This covers 18 crystals that contain aluminium. For each one the table gives estimated Vickers hardness and elastic constant C12, calculated with PBEsol in VASP.

```
crystal      structure  estimated Vickers hardness (GPa)  C12 (GPa)
AlIn2SbP2         P3m1                              4.05       40.7
GaAl3N4          P-43m                             17.47      155.9
Al2BSb2As        I-4m2                              6.05       31.3
AlIn2SbP2        I-4m2                              4.30       30.5
Al2BP3            P3m1                              8.30       53.3
Al2GaIn3Sb6      P-4m2                              3.70       22.2
AlGaIn2N4        P-42m                             11.47      132.4
Al2BSb3           P3m1                              5.05       35.6
AlInP2             R3m                              5.74       50.5
AlIn4As5         I-4m2                              4.25       27.7
AlGa2Sb2P        I-4m2                              5.17       22.9
AlB2As3           P3m1                             10.67       43.0
Al4SbAs2P        I-42m                              5.68       52.7
AlGaIn2Sb4       P-42m                              3.57       35.6
Al3AsPN           P3m1                              5.69       71.0
Al3BAs2P2         P3m1                              7.16       52.6
Al4AsP3           P3m1                              6.41       58.3
Al5Sb2P3         I-4m2                              5.58       31.1
```

GaAl3N4 has the highest elastic constant C12, at 155.9 GPa. Al2GaIn3Sb6 has the lowest, at 22.2 GPa. If you sort by estimated Vickers hardness, the elastic constant C12 mostly rises along with it. A higher estimated Vickers hardness tends to mean a higher elastic constant C12.

The trend breaks for AlB2As3 and Al3AsPN. Their estimated Vickers hardnesses are 10.67 GPa and 5.69 GPa, their elastic constants C12 43.0 GPa and 71.0 GPa. So AlB2As3 has the higher estimated Vickers hardness but a lower elastic constant C12. Another case is AlGa2Sb2P against AlGaIn2Sb4. With 5.17 GPa against 3.57 GPa, AlGa2Sb2P has the higher estimated Vickers hardness. Even so, its elastic constant C12 is lower: 22.9 GPa for AlGa2Sb2P and 35.6 GPa for AlGaIn2Sb4. I split the table. The 3 crystals that contain nitrogen average 119.8 GPa in elastic constant C12. The remaining ones average 39.2 GPa.